Computed electronic permittivity and band gap for crystals that contain niobium

Using VASP 6.6.1 and PBE+D3(BJ), we obtained the electronic permittivity and band gap of 6 crystals that contain niobium, listed in the table that follows. The mean atomic mass is not produced by the calculations but is fixed by the formula.

```json
[
  {"crystal": "NbF5", "structure": "I4/m", "mean atomic mass (u)": 31.3, "electronic relative permittivity": 2.42, "band gap (eV)": 4.44},
  {"crystal": "LiNbSe2O7", "structure": "Cmcm", "mean atomic mass (u)": 33.6, "electronic relative permittivity": 4.61, "band gap (eV)": 2.47},
  {"crystal": "KNbCl6", "structure": "F-43m", "mean atomic mass (u)": 43.1, "electronic relative permittivity": 3.37, "band gap (eV)": 2.06},
  {"crystal": "KNbCl6", "structure": "I-4m2", "mean atomic mass (u)": 43.1, "electronic relative permittivity": 3.37, "band gap (eV)": 2.06},
  {"crystal": "NbS2Br2", "structure": "C2/m", "mean atomic mass (u)": 63.4, "electronic relative permittivity": 5.98, "band gap (eV)": 1.31},
  {"crystal": "NbAlBr2N2", "structure": "Pm", "mean atomic mass (u)": 51.3, "electronic relative permittivity": 6.69, "band gap (eV)": 1.04}
]
```

As a rule, though not a strict one, the band gap decreases as the electronic permittivity increases. LiNbSe2O7 and KNbCl6 (F-43m) run against this pattern. LiNbSe2O7 has the higher electronic permittivity (4.61 vs. 3.37), and still its band gap, 2.47 eV, is larger than the 2.06 eV found for KNbCl6 (F-43m). NbAlBr2N2 has the highest electronic permittivity in the table, at 6.69, and NbF5 has the lowest electronic permittivity, at 2.42.